# Calculated substitution energy and maximum gap near the Fermi level of point defects in crystals that contain germanium

For 8 point defects in crystals that contain germanium, the substitution energy and maximum gap near the Fermi level given here were calculated with PBEsol, using ABINIT 10.8.3.

\begin{tabular}{lrrrr}
\hline
crystal & crystal structure & defect & substitution energy (eV) & max. gap near the Fermi level (eV) \\
\hline
Si8Ge3C5 & P-4 & As-doped, cell of 32 atoms & -0.21 & 0.2 \\
Ge2SnTe2Se & P3m1 & S-doped, cell of 24 atoms & 0.01 & 0.3 \\
SiGe & wurtzite & Al-doped, cell of 36 atoms & 0.38 & 0.3 \\
Si15Ge & Amm2 & B-doped, cell of 32 atoms & 0.75 & 0.3 \\
Ge3Sn3N8 & R3 & C-doped, cell of 28 atoms & 2.97 & 0.4 \\
Si3Ge3N8 & P-6 & S-doped, cell of 28 atoms & 3.53 & 2.0 \\
Ge2SiN4 & Pm & S-doped, cell of 28 atoms & 3.68 & 2.2 \\
Si5GeN8 & Pm & Ga-doped, cell of 28 atoms & 3.46 & 3.7 \\
\hline
\end{tabular}

For most pairs of crystals in the table, the one with the higher substitution energy also has the larger maximum gap near the Fermi level. S-doped Si3Ge3N8 and Ga-doped Si5GeN8 illustrate that the relation is not strict: S-doped Si3Ge3N8 has the higher substitution energy of the two (3.53 eV against 3.46 eV), yet the smaller maximum gap near the Fermi level (2.0 eV against 3.7 eV). The defects are neutral, and their energies refer to atoms exchanged with the pure elements.